## Calculated Debye temperature and Fermi velocity of crystals of the Cu3Au type

Below are the Debye temperature and Fermi velocity of 11 crystals of the Cu3Au type. All values come from calculations with LDA in GPAW 26.7.0.

| crystal | elastic Debye temperature (K) | mean Fermi velocity (×10⁵ m/s) |
|---|---|---|
| InAg3 | 217.5 | 12.5 |
| CdAu3 | 158.8 | 11.8 |
| Ag3Au | 224.3 | 10.8 |
| CuAu3 | 201.9 | 8.2 |
| LaPd3 | 289.7 | 7.3 |
| NiW3 | 314.9 | 5.7 |
| Al3Co | 560.1 | 5.7 |
| TaRh3 | 480.2 | 5.5 |
| TiRh3 | 515.5 | 4.2 |
| InPt3 | 272.6 | 4.0 |
| Ti3Hg | 333.5 | 2.3 |

There is a general trend in the table. When the Debye temperature is higher, the Fermi velocity is in most cases lower. An exception can be seen in Al3Co and InPt3. With a Debye temperature of 560.1 K against 272.6 K, Al3Co has the higher Debye temperature, and still its Fermi velocity is higher: 5.7 ×10⁵ m/s against 4.0 ×10⁵ m/s for InPt3. The Debye temperature ranges from 158.8 K for CdAu3 to 560.1 K for Al3Co.